# Gap between filled and empty levels and maximum shift of a host atom for a set of point defects in crystals that contain boron

Calculated gap between filled and empty levels and maximum shift of a host atom are given for 8 point defects in crystals that contain boron, using PBEsol as implemented in VASP.

```
crystal    crystal structure                                                                       defect  gap between filled and empty levels (eV)  max. shift of a host atom (Å)
GaBO3                   R-3c                                           B-on-Ga antisite, cell of 40 atoms                                      3.74                           0.31
Li3BN2              I4_1/amd                                                  B vacancy, cell of 23 atoms                                      0.34                           0.86
BPO4                     I-4                                            P-on-B antisite, cell of 30 atoms                                      3.76                           0.68
Al3GaB2N6               P31m                                           Ga-on-B antisite, cell of 36 atoms                                      3.82                           0.26
B2PN                      Cm                                    B vacancy (site 6 of 6), cell of 23 atoms                                      0.00                           0.49
B3AsP2                 I-4m2                           B vacancy (next to 2 As and 2 P), cell of 29 atoms                                      0.00                           0.20
InB4Sb4P                 I-4                                            Sb interstitial, cell of 31 atoms                                      0.00                           1.66
Al3BN4                 P-42m  Al-on-B antisite, +2.4% biaxial strain in the (001) plane, cell of 32 atoms                                      2.83                           0.23
```

Across these crystals, gap between filled and empty levels does not follow maximum shift of a host atom in any evident way. Among the 4 crystals that contain phosphorus, the mean gap between filled and empty levels is 0.94 eV. For all others it is 2.68 eV.